For 16 crystals of space group Pmn2_1 that contain silicon, the minimum optical phonon frequency and lattice parameter a were calculated with PBE in VASP 6.6.1 and are given in the table. The mean atomic mass follows from the chemical formula alone.

| crystal | min. optical phonon at Γ (cm⁻¹) | a (Å) | mean atomic mass (u) |
|---|---|---|---|
| Si3C | 112.8 | 3.40 | 24.1 |
| SiGeO4 | 176.9 | 2.80 | 27.5 |
| Si3Ge | 77.5 | 3.90 | 39.2 |
| CoCuSi2 | 125.7 | 3.39 | 44.7 |
| ScNbSi2 | 151.2 | 3.69 | 48.5 |
| ZrTiSi2 | 156.3 | 3.73 | 48.8 |
| Si3Sn | 52.5 | 4.04 | 50.7 |
| ZrNiSi2 | 96.0 | 3.88 | 51.5 |
| NiRuSi2 | 119.0 | 3.05 | 54.0 |
| NiPdSi2 | 102.8 | 3.41 | 55.3 |
| Si2Ge3Sn | 56.8 | 4.11 | 65.5 |
| Ti2PdPtSi2 | 83.0 | 3.81 | 75.6 |
| NiIrSi2 | 97.0 | 3.48 | 76.8 |
| PdPtSi2 | 53.9 | 3.58 | 89.4 |
| ZrTiPt2Si2 | 73.7 | 3.87 | 97.6 |
| Zr2SiPb | 55.7 | 3.96 | 104.4 |

- The values of minimum optical phonon frequency span from 176.9 cm⁻¹ for SiGeO4 down to 52.5 cm⁻¹ for Si3Sn.
- The minimum optical phonon frequency tends to fall as the lattice parameter a rises across the table.
- ZrNiSi2 and PdPtSi2 are one exception to this tendency: ZrNiSi2 has the larger lattice parameter a (3.88 Å against 3.58 Å), yet its minimum optical phonon frequency is higher (96.0 cm⁻¹ against 53.9 cm⁻¹).
- Averaged over the 3 crystals that contain platinum, the minimum optical phonon frequency is 70.2 cm⁻¹. The remaining crystals average 106.2 cm⁻¹.